### Summary: maximum gap near the Fermi level and distance to the site's neighbours of point defects in crystals that contain molybdenum

Using the unnamed code with r2SCAN+rVV10, I calculated the maximum gap near the Fermi level and distance to the site's neighbours of 12 point defects in crystals that contain molybdenum, and these are the values.

<table>
<tr><th>crystal</th><th>crystal structure</th><th>defect</th><th>max. gap near the Fermi level (eV)</th><th>mean distance to neighbours (Å)</th></tr>
<tr><td>MoTe2</td><td>P6_3/mmc</td><td>Hf-doped, cell of 24 atoms</td><td>0.304</td><td>2.834</td></tr>
<tr><td>WMo3Te7S</td><td>Cm</td><td>Sb-doped, cell of 48 atoms</td><td>0.698</td><td>2.757</td></tr>
<tr><td>Mo3Te4</td><td>R-3</td><td>Mn-doped, cell of 28 atoms</td><td>0.380</td><td>2.657</td></tr>
<tr><td>WMoSe2S2</td><td>P-6m2</td><td>Sb-doped, cell of 24 atoms</td><td>0.331</td><td>2.559</td></tr>
<tr><td>Sr3MoO6</td><td>P2_1/c</td><td>S-doped, cell of 40 atoms</td><td>2.188</td><td>2.528</td></tr>
<tr><td>W3MoTe8</td><td>P-6m2</td><td>4.17% As</td><td>0.438</td><td>2.521</td></tr>
<tr><td>WMoTe4</td><td>P-6m2</td><td>As-doped, cell of 24 atoms</td><td>0.462</td><td>2.521</td></tr>
<tr><td>WMoTeSe3</td><td>Cm</td><td>As-doped, cell of 24 atoms</td><td>0.646</td><td>2.506</td></tr>
<tr><td>Ba3MoO6</td><td>C2/m</td><td>Sr-doped, cell of 40 atoms</td><td>2.390</td><td>2.456</td></tr>
<tr><td>Mo3TeSeS4</td><td>Cm</td><td>P-doped, cell of 45 atoms</td><td>0.799</td><td>2.408</td></tr>
<tr><td>MoO3</td><td>P2_1/m</td><td>25% Bi</td><td>1.172</td><td>2.059</td></tr>
<tr><td>WMoO6</td><td>Pm</td><td>F-doped, +3% biaxial strain in the (001) plane, cell of 32 atoms</td><td>1.801</td><td>2.059</td></tr>
</table>

At the top of the range in maximum gap near the Fermi level is Sr-doped Ba3MoO6 with 2.390 eV, at the bottom Hf-doped MoTe2 with 0.304 eV. Broadly, the distance to the site's neighbours falls as the maximum gap near the Fermi level rises across the table, though not in every case. Sb-doped WMo3Te7S and W3MoTe8 with 4.17% As go against this. Sb-doped WMo3Te7S has the larger maximum gap near the Fermi level of the two (0.698 eV against 0.438 eV), but its distance to the site's neighbours of 2.757 Å is larger than the 2.521 Å of W3MoTe8 with 4.17% As. Taking the 4 crystals that contain oxygen separately, I get a mean maximum gap near the Fermi level of 1.888 eV. The other crystals average 0.507 eV.